### Crystals that contain sulfur: minimum direct gaps

15 crystals that contain sulfur with their minimum direct gaps, calculated with AK13 in VASP. Crystal structures relaxed with r2SCAN before these calculations. Mean atomic mass: from the formula, not from the calculations.

```
crystal            mean atomic mass (u)  minimum direct gap (eV)
LiCdAgSiS4 (I-4)                  47.94                     3.20
ZnS (R3m)                         48.72                     3.77
ZnS (P6_3mc)                      48.72                     3.75
ZnS (zinc blende)                 48.72                     3.73
NaCdAgSiS4 (I-4)                  49.95                     3.22
NbCu3S4 (I-42m)                   51.47                     0.53
BeAg2SnS4 (I-4)                   58.96                     1.93
Al4Cu4Se7S (Imm2)                 59.19                     1.89
Sc4Cu4Se7S (Imm2)                 63.68                     1.76
ScAg2SbS4 (P2/m)                  63.84                     1.43
CdAgAuSiS4 (I-4)                  71.70                     1.94
ScAg2BiS4 (P2/m)                  74.74                     1.74
In4Cu4Se7S (Imm2)                 81.15                     0.52
BeAu2SnS4 (I-4)                   81.24                     0.78
HgS (R3m)                        116.33                     0.59
```

Where minimum direct gap is larger, mean atomic mass is mostly lower. CdAgAuSiS4 and NbCu3S4 go against this. CdAgAuSiS4 has the larger minimum direct gap (1.94 eV against 0.53 eV) but a higher mean atomic mass (71.70 u against 51.47 u).